For 14 crystals that contain germanium, the Fermi velocities were calculated with LDA using Elk, and the results are collected in the table below. The geometries used here are not relaxed with the same method as the properties. They come from an earlier relaxation with PBEsol. The column for mean atomic mass follows from each formula alone and is independent of the calculations.

| crystal | structure | mean Fermi velocity (×10⁵ m/s) | mean atomic mass (u) |
|---|---|---|---|
| Ta2GeSn | P3m1 | 4.182 | 138 |
| SiGe | I-4m2 | 13.111 | 50 |
| HfGe | rock salt | 4.846 | 126 |
| MnNiAuGe | F-43m | 4.777 | 96 |
| Hg2Ge | antifluorite | 9.479 | 158 |
| Si2GeC | P-4m2 | 5.117 | 35 |
| Ti2SiGe | P-6m2 | 2.976 | 49 |
| SiGe | NiAs type | 11.203 | 50 |
| SnGeSiC | Pmm2 | 8.236 | 58 |
| GeSn2Pb | P3m1 | 4.123 | 129 |
| TiVGe2 | Pmmm | 3.716 | 61 |
| MoGe2 | I4/mmm | 4.015 | 80 |
| Cr3Ge | Cmmm | 3.131 | 57 |
| GePb | zinc blende | 8.404 | 140 |

In terms of Fermi velocity, SiGe (I-4m2) (13.111 ×10⁵ m/s) and Ti2SiGe (2.976 ×10⁵ m/s) mark the two ends of the range. There is no evident trend linking the mean atomic mass to the Fermi velocity across these entries. Averaged over the 5 crystals that contain silicon, the Fermi velocity is 8.129 ×10⁵ m/s. For the remaining crystals the average is 5.186 ×10⁵ m/s.